**Calculated values of distance to the site's neighbours, density of states near the Fermi level and change in volume per atom for point defects in crystals that contain carbon**

For 9 point defects in crystals that contain carbon, we calculated the distance to the site's neighbours, density of states near the Fermi level and change in volume per atom with r2SCAN, using the unnamed plane-wave code. The results are given below.

```
crystal,crystal structure,defect,mean distance to neighbours (Å),DOS within 0.4 eV of the Fermi level (states/eV per atom),change in volume (%)
TaSiC2,P3m1,"In-doped, cell of 48 atoms",2.17,0.20,1.86
Ti3WC4,R-3m,"Hf-doped, cell of 32 atoms",2.23,0.25,1.48
Ti2CN,Pmmn,6.25% Pb,2.26,0.30,3.60
Nb4PC2S,P-6m2,"B-doped, +2.4% biaxial strain in the (0001) plane, cell of 32 atoms",2.28,0.35,0.26
Ti3Nb2CN4,Cm,"Bi-doped, cell of 30 atoms",2.34,0.37,3.76
TiTa3C3,R3m,8.33% P,2.35,0.38,2.97
Nb5C2N3,P-6m2,20% Ti,2.20,0.43,-1.61
Ti4HgPbC2,P-6m2,"Ge-doped, cell of 32 atoms",3.04,0.45,-1.83
WC,Immm,"O-doped, −1.5% biaxial strain in the (110) plane, cell of 32 atoms",2.39,0.49,1.34
```

The density of states near the Fermi level spans from 0.20 states/eV per atom for In-doped TaSiC2 to 0.49 states/eV per atom for O-doped WC. The density of states near the Fermi level mostly increases together with the distance to the site's neighbours.

Compared with Nb5C2N3 with 20% Ti, B-doped Nb4PC2S has a larger distance to the site's neighbours (2.28 Å against 2.20 Å) but a lower density of states near the Fermi level (0.35 states/eV per atom against 0.43 states/eV per atom), contrary to the trend. The distance to the site's neighbours of Hf-doped Ti3WC4 (2.23 Å) is close to that of Nb5C2N3 with 20% Ti (2.20 Å), whereas their density of states near the Fermi level differs clearly, 0.25 states/eV per atom compared with 0.43 states/eV per atom.